The table lists the mean nearest-neighbour distance, work function and surface energy of 8 films with (010) faces that contain niobium. All values were calculated with PBEsol in Quantum ESPRESSO 7.5.

```
crystal          crystal structure    film  mean nearest-neighbour distance (Å)  work function (eV)  surface energy (J/m²)
Ti2NbW3C6(010)                C2/m   9.2 Å                                 2.10               4.385                   3.16
Hf2Ti2NbC5(010)               Imm2   8.9 Å                                 2.16               4.046                   1.81
NbWO4(010)                    Cmmm  14.1 Å                                 1.96               4.945                   1.19
HfTaNbC3(010)                 Imm2   9.0 Å                                 2.16               3.521                   1.75
TaNb2N3(010)                    Cm   8.8 Å                                 2.14               4.225                   3.31
Ta3NbC4(010)                  C2/m   7.9 Å                                 2.14               4.052                   3.65
ZrNb3(010)                    Cmmm  12.0 Å                                 2.81               4.339                   1.98
TiNbSi2(010)                  Immm   6.7 Å                                 2.57               3.901                   1.53
```

A crystal's surface energy gives no clear hint of its mean nearest-neighbour distance in this set. Ta3NbC4(010) has the highest surface energy of the table, 3.65 J/m². NbWO4(010) has the lowest, 1.19 J/m².